Crystals that contain germanium: density, bulk modulus and shear modulus

For 8 crystals that contain germanium, the density, bulk modulus and shear modulus were calculated with MACE-MPA-0 using MACE. The results are given in the table. Mean atomic masses were computed from the formula of each crystal and are not results of the calculations.

```
crystal             density (g/cm³)  bulk modulus (GPa)  mean atomic mass (u)  shear modulus (GPa)
TiSi2GeO8 (Immm)               4.65               242.4                    25                161.0
SiGeSn2O8 (Cmmm)               6.06               206.2                    39                116.3
SiGe3Sn4O16 (Immm)             6.21               196.0                    41                108.6
CoGe (CsCl type)               9.15               182.8                    66                 30.8
PdPt2RuSi2Ge2 (Pm)            10.68               166.7                   100                 63.7
CoCuSiGe (Pm)                  6.99               124.2                    56                 49.5
Zr2Pt2Si3Ge (Pm)               9.13               105.5                    91                 36.9
Si13Ge (Cm)                    2.52                85.0                    31                 48.4
```

Among the listed crystals, the shear modulus is highest for TiSi2GeO8 (161.0 GPa) and lowest for CoGe (30.8 GPa). With some exceptions, the crystals with a higher bulk modulus are also those with a higher shear modulus.

An exception is CoGe: its bulk modulus is higher than that of CoCuSiGe (182.8 GPa against 124.2 GPa), yet its shear modulus is lower (30.8 GPa against 49.5 GPa). For the 3 crystals that contain oxygen, the mean shear modulus is 128.6 GPa. For the remaining crystals it is 45.9 GPa.